I calculated the change in volume per atom, distance to the site's neighbours, substitution energy and gap between filled and empty levels of 9 point defects in crystals that contain bromine with r2SCAN, running the unnamed code, and set out the values in the table below.

```
crystal     crystal structure                      defect  change in volume (%)  mean distance to neighbours (Å)  substitution energy (eV)  gap between filled and empty levels (eV)
KZn2BBr2O3                R32   S-doped, cell of 36 atoms                 0.166                             1.86                      2.88                                     3.967
Li6BrClO2              P4/mmm  Mg-doped, cell of 30 atoms                 4.804                             1.96                      2.54                                     0.863
PbSbS2Br                 C2/m   P-doped, cell of 30 atoms                -0.490                             2.75                      1.79                                     0.000
Cs3Sb2Br9               P-3m1  Sn-doped, cell of 28 atoms                -0.922                             2.78                     -0.12                                     0.129
CdSbS2Br                 C2/m  Bi-doped, cell of 30 atoms                 3.523                             2.85                      1.76                                     0.000
Ag3Br2Cl                P-3m1  Hg-doped, cell of 24 atoms                 1.736                             3.00                      0.80                                     0.000
SrHBr                  P4/nmm   S-doped, cell of 48 atoms                -0.269                             3.10                      2.49                                     0.908
K2Na3Br5               I4/mmm  Rb-doped, cell of 50 atoms                 0.863                             3.28                      0.16                                     4.779
YBi2BrO4               P4/mmm   I-doped, cell of 32 atoms                 1.752                             3.73                      0.67                                     1.822
```

The gap between filled and empty levels gives little indication of the distance to the site's neighbours here. The two do not appear to be related in any clear way. If I take only the 3 crystals that contain antimony, the mean gap between filled and empty levels comes to 0.043 eV. The remaining crystals give a mean of 2.057 eV.

The defects are neutral, and their energies are for atoms exchanged with the pure elements.